Here are density of states near the Fermi level, density and volume per atom for 16 crystals of space group I4mm that contain nitrogen. None of these are measured. They were calculated with r2SCAN in VASP 6.6.1. The mean atomic mass is not a calculated result. It follows from the formula.

```
crystal     mean atomic mass (u)  DOS within 0.2 eV of the Fermi level (states/eV per atom)  density (g/cm³)  volume per atom (Å³)
HfTaNbN3                    82.4                                                       0.30             12.4                 11.08
ZrHf2CN2                    81.4                                                       0.24             11.3                 12.00
Nb2WCN2                     68.3                                                       0.39             10.4                 10.89
TaNb2CN2                    67.8                                                       0.40             10.3                 10.97
ZrHfMoN3                    67.9                                                       0.45             10.0                 11.33
HfTiNbN3                    60.2                                                       0.31              9.3                 10.74
HfTiSnN3                    64.5                                                       0.34              9.2                 11.70
NbMo2CN2                    54.1                                                       0.53              8.3                 10.82
Nb3MoCN2                    59.2                                                       0.51              8.3                 11.88
Zr2Nb3C2N3                  52.7                                                       0.35              7.5                 11.71
Nb2VCN2                     46.1                                                       0.45              7.3                 10.51
ZrTiNbN3                    45.7                                                       0.40              7.0                 10.90
Nb2AlCN2                    42.1                                                       0.27              6.8                 10.27
Ti3NbMoN5                   40.2                                                       0.47              6.7                  9.92
ZrCr2CN2                    39.2                                                       0.39              6.2                 10.43
ZrTi2CN2                    37.8                                                       0.33              5.8                 10.74
```

As a rule, a higher mean atomic mass comes with a larger volume per atom. The rule is not strict. Compare Nb2WCN2 with Zr2Nb3C2N3. Nb2WCN2 has the higher mean atomic mass: 68.3 u against 52.7 u. Its volume per atom is smaller, though: 10.89 Å³ against 11.71 Å³. Group the crystals. 5 of them contain hafnium, with a mean volume per atom of 11.37 Å³. The others give a mean of 10.82 Å³. ZrHf2CN2 has the largest volume per atom, at 12.00 Å³. Ti3NbMoN5 has the smallest, at 9.92 Å³.